# Comparing films that contain tantalum by surface energy and mean nearest-neighbour distance

This step of the workflow collects the surface energy and mean nearest-neighbour distance of 18 films that contain tantalum, each calculated with PET-OMat-S using UPET 0.3.1.

| crystal | crystal structure | film | surface energy (J/m²) | mean nearest-neighbour distance (Å) |
|---|---|---|---|---|
| ZrTa2C3(10-10) | P-3m1 | 11.0 Å | 3.338 | 2.1353 |
| TaCr2(10-10) | P6_3/mmc | 8.4 Å | 3.108 | 2.4859 |
| TaW3(010) | Cmmm | 6.8 Å | 3.048 | 2.7259 |
| LiTaO3(010) | Cmcm | 3.8 Å | 2.809 | 1.9175 |
| TaNbN2(110) | Cmc2_1 | 4.1 Å | 2.549 | 2.0911 |
| Ta2Si(101) | I4/mcm | 3.9 Å | 2.404 | 2.5911 |
| TaSiAs(100) | P4/nmm | 5.2 Å | 1.914 | 2.5889 |
| TiTaSi2(100) | Immm | 5.4 Å | 1.908 | 2.5806 |
| TaCo2Ag(110) | Heusler | 6.4 Å | 1.895 | 2.5406 |
| HfTaSi2(11-20) | R-3m | 5.5 Å | 1.795 | 2.5429 |
| TaNiSi(110) | half-Heusler | 9.9 Å | 1.731 | 2.3909 |
| TaNbP4(010) | Cm | 8.2 Å | 1.690 | 2.4258 |
| TaSiGe(0001) | P3_212 | 13.3 Å | 1.671 | 2.6157 |
| TaAs(100) | I4_1md | 3.5 Å | 1.662 | 2.5586 |
| TiTaSi2Ge2(110) | F222 | 6.3 Å | 1.605 | 2.4863 |
| TaSiC2(10-10) | P6_3mc | 5.6 Å | 1.442 | 1.8958 |
| LiZrTa(10-10) | P6_3/mmc | 12.4 Å | 1.394 | 2.7359 |
| TaWN2(11-20) | P3m1 | 7.6 Å | 1.081 | 2.0038 |

Looking at the mean nearest-neighbour distance column, LiZrTa(10-10) comes out on top with 2.7359 Å and TaSiC2(10-10) at the bottom with 1.8958 Å. The values in the table do not show any clear tendency linking the mean nearest-neighbour distance with the surface energy.